## Calculated effective electron mass, volume per atom, band gap and density for crystals of space group C2/m that contain sulfur

For 6 crystals of space group C2/m that contain sulfur, the effective electron mass, volume per atom, band gap and density were calculated with PBEsol in SIESTA. The results are given below.

| crystal | electron mass (mₑ) | volume per atom (Å³) | band gap (eV) | density (g/cm³) |
|---|---|---|---|---|
| NaCu3S2 | 0.194 | 15.908 | 0.36 | 4.832 |
| Mg4ZnS5 | 0.338 | 17.429 | 1.91 | 3.076 |
| HfPt2SnS8 | 0.344 | 20.863 | 0.46 | 6.260 |
| ZrPt2SnS8 | 0.351 | 20.904 | 0.44 | 5.670 |
| Sr2TaAlS6 | 0.405 | 21.129 | 0.56 | 4.523 |
| SnPb4Te4S | 0.120 | 31.725 | 0.36 | 7.799 |

Averaged over the 3 crystals that contain tin, the band gap is 0.42 eV. For the rest of the table the mean is 0.94 eV. As a rule, the band gap falls as the density rises, although individual crystals deviate. The tendency does not hold for HfPt2SnS8 and NaCu3S2. Although HfPt2SnS8 has a higher density (6.260 g/cm³ against 4.832 g/cm³), its band gap is larger (0.46 eV against 0.36 eV).